## Crystals of four elements compared by band gaps

We calculated the band gaps of 11 crystals of four elements. The method was PBEsol, and the runs were done in VASP. The mean atomic mass is the exception among the columns. It follows from the formula alone.

<table>
<tr><th>crystal</th><th>mean atomic mass (u)</th><th>band gap (eV)</th></tr>
<tr><td>BaTiAl2O6 (R32)</td><td>33.5</td><td>1.556</td></tr>
<tr><td>Al2GaAsP2 (Imm2)</td><td>43.4</td><td>1.333</td></tr>
<tr><td>Ca4SbPO (Amm2)</td><td>47.0</td><td>0.944</td></tr>
<tr><td>Rb2CuBiF6 (P4/mmm)</td><td>55.7</td><td>0.000</td></tr>
<tr><td>MgZnCd4S6 (P3m1)</td><td>61.0</td><td>1.342</td></tr>
<tr><td>CrWMoN3 (P3m1)</td><td>62.3</td><td>0.000</td></tr>
<tr><td>Zn3Cd2HgS6 (P3m1)</td><td>67.8</td><td>0.676</td></tr>
<tr><td>Fe2CoNi4Pt (Pmmm)</td><td>75.1</td><td>0.000</td></tr>
<tr><td>GaAuAsP (P3m1)</td><td>93.1</td><td>0.000</td></tr>
<tr><td>MgCd3Te2Se2 (Pm)</td><td>96.8</td><td>0.460</td></tr>
<tr><td>BaNi2BiAs (I4mm)</td><td>107.7</td><td>0.000</td></tr>
</table>

The mean atomic mass and the band gap tend to go opposite ways. A higher mean atomic mass usually comes with a smaller band gap. There can be exceptions. Compare Zn3Cd2HgS6 with Rb2CuBiF6. The mean atomic mass is 67.8 u for Zn3Cd2HgS6 and 55.7 u for Rb2CuBiF6. The band gap is 0.676 eV for Zn3Cd2HgS6 and 0.000 eV for Rb2CuBiF6. So here the trend breaks, since the band gap of Zn3Cd2HgS6 is larger. Keep in mind that PBEsol tends to give band gaps below the measured values.